## Density of states near the Fermi level, Young's modulus and Debye temperature computed for crystals of space group I4_1/amd

Using the unnamed code at the PBEsol level, we obtain the density of states near the Fermi level, Young's modulus and Debye temperature for 10 crystals of space group I4_1/amd. The table below summarizes them. The column of mean atomic masses follows from the formulas and owes nothing to the calculations.

```
crystal  DOS within 0.2 eV of the Fermi level (states/eV per atom)  mean atomic mass (u)  Young's modulus (GPa)  elastic Debye temperature (K)
IrO2                                                           0.6                  74.7                    212                          404.8
Sc2N                                                           1.0                  34.6                    195                          611.4
TiB                                                            0.6                  29.3                    460                          977.7
NbO2                                                           0.2                  41.6                    265                          610.8
Ge                                                             0.4                  72.6                    105                          313.9
HfCuN2                                                         0.4                  67.5                    221                          432.4
HfTiC2                                                         0.1                  62.6                    441                          651.2
WB                                                             0.3                  97.3                    545                          566.1
La2BiTe                                                        0.5                 153.6                     74                          201.0
MoB                                                            0.3                  53.4                    538                          762.4
```

TiB shows the highest Debye temperature in the table (977.7 K), while La2BiTe shows the lowest (201.0 K). On the whole, the mean atomic mass falls as the Debye temperature rises, although the trend admits exceptions. HfTiC2 and NbO2 depart from the trend. With a Debye temperature of 651.2 K, HfTiC2 exceeds NbO2 (610.8 K), yet the mean atomic mass of HfTiC2, 62.6 u, is higher than that of NbO2, 41.6 u. For the 3 crystals that contain boron, the Debye temperature averages 768.7 K. The remaining crystals average 460.8 K.